The table lists the mean nearest-neighbour distance and net spin moment per atom of 10 films that contain oxygen, all calculated with r2SCAN in VASP.

| crystal | crystal structure | film | mean nearest-neighbour distance (Å) | net moment per atom (μB) |
|---|---|---|---|---|
| TiNbO4(100) | I-4m2 | 7.8 Å | 1.8901 | 0.01 |
| TaFeO4(001) | P2_1/c | 7.6 Å | 1.9176 | 0.83 |
| MgNiO2(001) | – | 8 Å, Ni at the surface | 2.0615 | 0.50 |
| YCrO3(001) | Pnma | 7.8 Å | 2.0027 | 0.60 |
| NbCrO4(100) | I-4m2 | 3.9 Å | 1.8828 | 0.50 |
| Sr2CrO4(001) | I4/mmm | 12.6 Å | 2.1065 | 0.29 |
| MnSeO3(100) | Pnma | 6.0 Å | 1.7926 | 1.00 |
| MoO2(111) | – | 8 Å, O at the surface | 2.1103 | 0.67 |
| CrO2(100) | P4_2/mnm | 8.8 Å | 1.8421 | 0.67 |
| CoPtO2(11-20) | R-3m | 4.2 Å | 1.8827 | 0.29 |

Whether the net spin moment per atom is high or low tells little about the mean nearest-neighbour distance of these crystals. The largest net spin moment per atom belongs to MnSeO3(100) (1.00 μB) and the smallest to TiNbO4(100) (0.01 μB).